## Calculated density, volume per atom and formation energy of crystals of three elements

Calculations with PET-OMAD-S in UPET were carried out for 10 crystals of three elements, and the resulting density, volume per atom and formation energy are tabulated below. The mean atomic mass is not a result of the calculations but follows directly from the chemical formula.

| crystal | structure | density (g/cm³) | volume per atom (Å³) | mean atomic mass (u) | formation energy (eV/atom) |
|---|---|---|---|---|---|
| TaNbC2 | R3m | 8.952 | 13.81 | 74.5 | -0.014 |
| Hg4Te3Se | P-43m | 7.910 | 33.17 | 158.0 | -0.144 |
| AlBP2 | C2/m | 2.671 | 15.50 | 24.9 | -0.211 |
| NaBS2 | R3m | 2.321 | 17.51 | 24.5 | -0.345 |
| GaIn3Se4 | I422 | 5.981 | 25.34 | 91.3 | -0.378 |
| ZnCdSe2 | R-3m | 6.880 | 20.26 | 83.9 | -0.436 |
| ZrHfSi4 | Amm2 | 6.568 | 16.10 | 63.7 | -0.717 |
| Sc2GeTe4 | Cmme | 5.714 | 27.94 | 96.1 | -0.812 |
| GaAl3N4 | P6_3mc | 4.011 | 10.70 | 25.8 | -1.273 |
| La3Te2S | I4/mmm | 6.495 | 30.00 | 117.3 | -1.595 |

Crystals with a higher mean atomic mass are generally found to have a larger volume per atom as well, although the trend is not followed in every case. If TaNbC2 is compared with NaBS2, the tendency is seen to be reversed. The mean atomic mass of TaNbC2 (74.5 u) is higher than that of NaBS2 (24.5 u), whereas its volume per atom (13.81 Å³) is smaller than that of NaBS2 (17.51 Å³).